## Calculated minimum direct gap and formation energy of crystals that contain barium

Using VASP 6.6.1 with PBE, I calculated the minimum direct gap and formation energy of 11 crystals that contain barium, and these are the values.

```
crystal,minimum direct gap (eV),formation energy (eV/atom)
BaCaHf2O6 (I-42m),4.085,-3.35
Ba2CaTi3O9 (P4/mmm),2.009,-3.09
BaHfSO2 (P4mm),2.852,-2.82
BaO (P6_3/mmc),2.297,-2.55
BaSrHfPbO6 (F-43m),2.122,-2.51
Ba3SrI4O2 (Cm),3.313,-2.25
BaNaZrBiO6 (P4/nmm),1.269,-2.20
Ba2ZnTeO6 (Fm-3m),0.523,-1.95
Ba2TaPS6 (R-3),0.725,-1.09
BaAl4PbTe8 (P422),1.696,-0.66
BaB2C6 (Amm2),0.630,-0.24
```

As a tendency, the crystals whose formation energy is higher have a smaller minimum direct gap. Compared with Ba2CaTi3O9, Ba3SrI4O2 has a higher formation energy (-2.25 eV/atom against -3.09 eV/atom) and still a minimum direct gap that is larger (3.313 eV against 2.009 eV). BaAl4PbTe8 and Ba2ZnTeO6 are a further exception: BaAl4PbTe8 has the higher formation energy (-0.66 eV/atom against -1.95 eV/atom), yet its minimum direct gap is larger than that of Ba2ZnTeO6 (1.696 eV against 0.523 eV).